# Crystals of the CsCl type: calculated Young's modulus and lattice parameter a

The Young's modulus and lattice parameter a in this table belong to 10 crystals of the CsCl type and result from calculations with PBEsol in the unnamed code.

| crystal | Young's modulus (GPa) | a (Å) |
|---|---|---|
| ZnCu | 102.0 | 2.9097 |
| ZnAu | 69.4 | 3.1285 |
| MgTi | 88.5 | 3.3245 |
| RuSi | 323.0 | 2.9096 |
| VMo | 207.9 | 3.0363 |
| ZnAg | 78.7 | 3.1161 |
| MgSc | 75.4 | 3.5628 |
| NbW | 236.9 | 3.2053 |
| LiLu | 56.1 | 3.5807 |
| LaCd | 48.6 | 3.8626 |

The Young's modulus and the lattice parameter a mostly move in opposite directions: where the Young's modulus is higher, the lattice parameter a is usually smaller. The tendency breaks for MgTi and ZnAu. With 88.5 GPa against 69.4 GPa, the Young's modulus of MgTi is higher, yet its lattice parameter a (3.3245 Å) is larger than that of ZnAu (3.1285 Å). RuSi has the highest Young's modulus in the table, 323.0 GPa, and LaCd has the lowest, 48.6 GPa.